## Crystals that contain phosphorus and their calculated density and volume per atom

For 16 crystals that contain phosphorus, the density and volume per atom were calculated with rev-vdW-DF2, using CP2K. The results are given in the table below. The mean atomic mass follows from the chemical formula alone and is not a result of the calculations.

```
crystal       structure  density (g/cm³)  mean atomic mass (u)  volume per atom (Å³)
B3As2P             Imm2            4.471                 35.54                 13.20
TaCr2WP4           Amm2            8.919                 74.08                 13.79
TaP              I4_1md           11.136                105.96                 15.80
CaCuP          P6_3/mmc            4.031                 44.87                 18.48
W4PI               P4mm           13.367                148.87                 18.49
ZrPtP2F2             Pm            5.759                 64.37                 18.56
LaIrP            I4_1md            9.638                120.70                 20.80
AlGa2P3            P3m1            3.443                 43.23                 20.84
In2PN             P-6m2            5.220                 68.66                 21.84
ZrPtP2Br2            Pm            6.271                 84.68                 22.42
BaZn2P2           P-3m1            4.863                 66.01                 22.54
K2CuPCl6          Fm-3m            2.709                 38.54                 23.62
AlGaIn2As2P2         Pm            4.487                 67.27                 24.89
P2Se5              Fdd2            3.861                 65.26                 28.06
GaIn2Bi2P         I-4m2            6.267                124.72                 33.05
Ba4BiP             Cmcm            5.235                131.55                 41.72
```

The density is highest for W4PI, at 13.367 g/cm³, and lowest for K2CuPCl6, at 2.709 g/cm³. The density broadly follows the mean atomic mass: where the mean atomic mass is higher, the density is mostly higher too. One exception concerns Ba4BiP and TaCr2WP4. The mean atomic mass is higher for Ba4BiP (131.55 u) than for TaCr2WP4 (74.08 u), while the density of Ba4BiP, at 5.235 g/cm³, is lower than that of TaCr2WP4, at 8.919 g/cm³. The heavier atoms of Ba4BiP would by themselves raise its density. Its volume per atom, however, is 41.72 Å³, against 13.79 Å³ for TaCr2WP4, and this is what makes Ba4BiP the less dense of the two. A further exception is AlGaIn2As2P2. Its mean atomic mass of 67.27 u is higher than the 64.37 u of ZrPtP2F2, yet its density, 4.487 g/cm³, is lower than that of ZrPtP2F2 (5.759 g/cm³). Density is the mean atomic mass divided by the volume per atom. The volume per atom is 24.89 Å³ for AlGaIn2As2P2 and 18.56 Å³ for ZrPtP2F2, so the atoms of AlGaIn2As2P2, though heavier, are spread over enough room to give it the lower density.

Calculations of this sort leave open whether all these crystals can be made. Some of them have so far existed only on paper.